Data on density and mean nearest-neighbour distance for crystals of space group Pmm2

Using VASP 6.6.1 with r2SCAN, we calculated the density and mean nearest-neighbour distance of 9 crystals of space group Pmm2, and the results are collected in the table. Values of mean atomic mass follow from the formula alone.

| crystal | density (g/cm³) | mean nearest-neighbour distance (Å) | mean atomic mass (u) |
|---|---|---|---|
| Zr3HfO8 | 7.16 | 2.07 | 48 |
| SiGeSnPb2C3 | 7.61 | 2.14 | 84 |
| AlTlAsP | 5.62 | 2.47 | 84 |
| MgMnTeSe | 4.11 | 2.61 | 71 |
| Cu12Sn3Sb | 9.08 | 2.61 | 78 |
| Hg4Te2SeS | 7.67 | 2.68 | 146 |
| Au12Sn3Sb | 15.23 | 2.86 | 178 |
| Ag12Sn3Sb | 9.70 | 2.95 | 111 |
| MgHf2Nb | 9.40 | 3.01 | 119 |

Values of mean nearest-neighbour distance range from 2.07 Å for Zr3HfO8 up to 3.01 Å for MgHf2Nb. In general, a higher density goes with a larger mean nearest-neighbour distance in this table. Consider SiGeSnPb2C3 and MgMnTeSe. Although the density of SiGeSnPb2C3 is higher (7.61 g/cm³ against 4.11 g/cm³), its mean nearest-neighbour distance is smaller: 2.14 Å against 2.61 Å. Au12Sn3Sb is another exception: its density is higher than that of MgHf2Nb (15.23 g/cm³ vs. 9.40 g/cm³), yet its mean nearest-neighbour distance is smaller (2.86 Å vs. 3.01 Å). For SiGeSnPb2C3 and Hg4Te2SeS, the density hardly differs (7.61 g/cm³ against 7.67 g/cm³), while the mean nearest-neighbour distance does (2.14 Å against 2.68 Å). In Cu12Sn3Sb 2.61 Å, Ag12Sn3Sb 2.95 Å, Au12Sn3Sb 2.86 Å, a single element moves down its group, and the mean nearest-neighbour distance changes direction along the way.